Below you will find 9 crystals of space group C2 that contain oxygen with their longitudinal speed of sound, Young's modulus, transverse speed of sound and Poisson's ratio, all of them computed with MACE-MPA-0+D3(BJ) in MACE 0.3.16.

```json
[
  {"crystal": "MgSc3HfIn3O12", "longitudinal speed of sound (km/s)": 5.3, "Young's modulus (GPa)": 74.69, "transverse speed of sound (km/s)": 2.33, "Poisson's ratio": 0.38},
  {"crystal": "LaAlSi2O7", "longitudinal speed of sound (km/s)": 7.4, "Young's modulus (GPa)": 184.29, "transverse speed of sound (km/s)": 4.06, "Poisson's ratio": 0.29},
  {"crystal": "Si2CO6", "longitudinal speed of sound (km/s)": 8.0, "Young's modulus (GPa)": 167.36, "transverse speed of sound (km/s)": 4.90, "Poisson's ratio": 0.20},
  {"crystal": "SiGeSn2O8", "longitudinal speed of sound (km/s)": 2.7, "Young's modulus (GPa)": 29.61, "transverse speed of sound (km/s)": 1.87, "Poisson's ratio": 0.07},
  {"crystal": "Zr3Hf3Ge2O16", "longitudinal speed of sound (km/s)": 6.2, "Young's modulus (GPa)": 164.15, "transverse speed of sound (km/s)": 2.81, "Poisson's ratio": 0.37},
  {"crystal": "MgZn3Hg2O6", "longitudinal speed of sound (km/s)": 4.5, "Young's modulus (GPa)": 70.32, "transverse speed of sound (km/s)": 1.87, "Poisson's ratio": 0.39},
  {"crystal": "Ge2CO6", "longitudinal speed of sound (km/s)": 5.8, "Young's modulus (GPa)": 104.47, "transverse speed of sound (km/s)": 3.15, "Poisson's ratio": 0.29},
  {"crystal": "Na3LiNb4O12", "longitudinal speed of sound (km/s)": 5.1, "Young's modulus (GPa)": 65.41, "transverse speed of sound (km/s)": 2.50, "Poisson's ratio": 0.34},
  {"crystal": "Si2GePbO8", "longitudinal speed of sound (km/s)": 3.1, "Young's modulus (GPa)": 38.42, "transverse speed of sound (km/s)": 1.97, "Poisson's ratio": 0.15}
]
```

Looking down the columns, the crystals with the higher longitudinal speed of sound usually also have the higher transverse speed of sound. MgSc3HfIn3O12 and Na3LiNb4O12 go against this. The longitudinal speed of sound of MgSc3HfIn3O12 is higher (5.3 km/s against 5.1 km/s), but its transverse speed of sound is lower than that of Na3LiNb4O12 (2.33 km/s against 2.50 km/s). These results don't settle whether the crystals can be made. Some of them exist only on paper.